### Crystals with the Heusler structure compared by density, Fermi velocity and mean nearest-neighbour distance

Calculations with LDA in GPAW 26.7.0 give the density, Fermi velocity and mean nearest-neighbour distance of 16 crystals with the Heusler structure, collected in the table below.

```
crystal,density (g/cm³),mean Fermi velocity (×10⁵ m/s),mean nearest-neighbour distance (Å)
VGaNi2,8.66,2.32,2.456
VBeFe2,7.32,2.38,2.330
LuRu2Sn,12.57,2.73,2.771
NbAlNi2,7.79,3.27,2.542
NbCo2Ag,10.29,3.50,2.556
TiZnPt2,14.58,4.48,2.650
ScAlNi2,6.08,5.05,2.561
AlNi2Ag,8.56,5.48,2.514
HfZnCu2,11.31,6.22,2.606
ScInPd2,9.38,6.43,2.778
MgNi2Sb,8.03,6.64,2.605
YAlAg2,7.44,6.72,2.886
MgZnPd2,9.00,7.04,2.627
LuInCu2,10.75,7.25,2.755
MgScAu2,11.00,7.39,2.832
LiAg2Ge,8.13,10.58,2.695
```

Looking at mean nearest-neighbour distance alone, YAlAg2 leads with 2.886 Å, and VBeFe2 trails with 2.330 Å. Where the Fermi velocity is higher, the mean nearest-neighbour distance is mostly larger too. Not every pair fits. With a Fermi velocity of 6.64 ×10⁵ m/s, MgNi2Sb is ahead of LuRu2Sn at 2.73 ×10⁵ m/s, but its mean nearest-neighbour distance of 2.605 Å is smaller than the 2.771 Å of LuRu2Sn. Measured volumes are usually a bit larger than those from LDA, so its densities tend to be slightly high.